# Crystals that contain phosphorus: bulk modulus, maximum zone-centre phonon frequency without LO shift and minimum optical phonon frequency

The table below gives the calculated bulk modulus, maximum zone-centre phonon frequency without LO shift and minimum optical phonon frequency of 16 crystals that contain phosphorus, obtained with MACE-MPA-0 in MACE 0.3.16. The mean atomic mass follows from the formula alone and needs no calculation.

| crystal | bulk modulus (GPa) | mean atomic mass (u) | max. phonon at Γ, no LO shift (cm⁻¹) | min. optical phonon at Γ (cm⁻¹) |
|---|---|---|---|---|
| Mo2AsP (P-6m2) | 216 | 74.4 | 275 | 142.50 |
| GaInBiP (P3m1) | 41 | 106.1 | 283 | 45.93 |
| Nb2AsP (Imm2) | 197 | 72.9 | 290 | 125.43 |
| TaNb3As2P2 (Cm) | 197 | 83.9 | 308 | 108.64 |
| TaNbP2 (Pc) | 214 | 84.0 | 309 | 97.81 |
| Ru2SbP (Pmn2_1) | 160 | 88.7 | 328 | 83.98 |
| Ga4InP5 (I-4) | 78 | 54.9 | 349 | 90.78 |
| MnRuP2 (Pmn2_1) | 189 | 54.5 | 379 | 110.98 |
| Al2AsP (F-43m) | 91 | 40.0 | 393 | 84.66 |
| Nb2MnCrP2 (Pmn2_1) | 227 | 59.1 | 401 | 136.23 |
| Al2Ga4SbP5 (Cm) | 79 | 50.8 | 420 | 56.43 |
| Hf4P3C (Pmmm) | 150 | 102.4 | 437 | 51.68 |
| Y4MgP4O (P-43m) | 73 | 52.0 | 484 | 65.57 |
| GaB6P7 (R3m) | 131 | 25.1 | 611 | 65.81 |
| Al3Ga3PN5 (Cm) | 135 | 32.6 | 708 | 127.78 |
| ScBP2 (Cm) | 75 | 29.4 | 876 | 85.48 |

The bulk modulus ranges from 41 GPa for GaInBiP to 227 GPa for Nb2MnCrP2. The bulk modulus generally follows the minimum optical phonon frequency: where one is higher, the other is usually higher. One exception is ScBP2, whose minimum optical phonon frequency of 85.48 cm⁻¹ is higher than the 51.68 cm⁻¹ of Hf4P3C, whilst its bulk modulus, 75 GPa, is lower than 150 GPa. Likewise, Al3Ga3PN5 has a higher minimum optical phonon frequency than TaNbP2 (127.78 cm⁻¹ and 97.81 cm⁻¹ respectively), although the bulk modulus of Al3Ga3PN5, 135 GPa, is lower than that of TaNbP2, 214 GPa. Of the crystals listed, 4 contain niobium. Their mean bulk modulus is 209 GPa, compared with 118 GPa for the rest. Although their minimum optical phonon frequencies are close, at 83.98 cm⁻¹ for Ru2SbP and 85.48 cm⁻¹ for ScBP2, the bulk moduli differ clearly: 160 GPa against 75 GPa. Bear in mind that some of these crystals exist only on paper, and calculations of this kind do not tell us which can be made.